# Crystals that contain nitrogen: minimum optical phonon frequency, density, volume per atom and elastic constant C11

All values in the table below are results of calculations with PET-OMat-S in UPET 0.3.1. They give the minimum optical phonon frequency, density, volume per atom and elastic constant C11 of 13 crystals that contain nitrogen.

```
crystal,min. optical phonon at Γ (cm⁻¹),density (g/cm³),volume per atom (Å³),C11 (GPa)
CrMoCN (R3m),188.94,7.52,9.6,383
AlWN2 (P3m1),171.32,8.83,11.2,334
TiV2MoN4 (P3m1),141.37,6.75,9.3,571
TiCoN2 (P3m1),128.61,5.65,9.9,343
Nb2CrWN2 (P4mm),118.63,10.33,12.0,469
Hf8N5 (P-4m2),88.99,13.33,14.4,361
YSc3In3N7 (I4mm),73.34,6.23,12.7,325
HfV5N6 (P-6m2),73.25,7.87,9.1,535
ZrHf3Nb2N6 (P3m1),68.91,10.75,11.5,411
Ga6InN7 (R-3m),64.36,7.31,10.2,383
AlGa6As4N3 (R3m),35.81,5.12,18.2,121
Ti4Ta2CN (P-3m1),19.43,8.47,14.2,148
Hf3Si3N8 (R-3m),-85.94,7.91,11.0,417
```

- Crystals with a higher elastic constant C11 tend to have a smaller volume per atom.
- Of Nb2CrWN2 and TiCoN2, it is Nb2CrWN2 that has the higher elastic constant C11 (469 GPa, against 343 GPa for TiCoN2). Its volume per atom, however, is larger: 12.0 Å³ against 9.9 Å³.
- Another case of this kind concerns Hf3Si3N8 and CrMoCN. Although the elastic constant C11 of Hf3Si3N8 (417 GPa) is higher than that of CrMoCN (383 GPa), the volume per atom of Hf3Si3N8, 11.0 Å³, is larger than the 9.6 Å³ found for CrMoCN.
- Of all crystals listed, TiV2MoN4 has the highest elastic constant C11 (571 GPa) and AlGa6As4N3 the lowest (121 GPa).

A negative entry in the table is to be read as an imaginary frequency. It follows that the corresponding structure does not represent a stable form.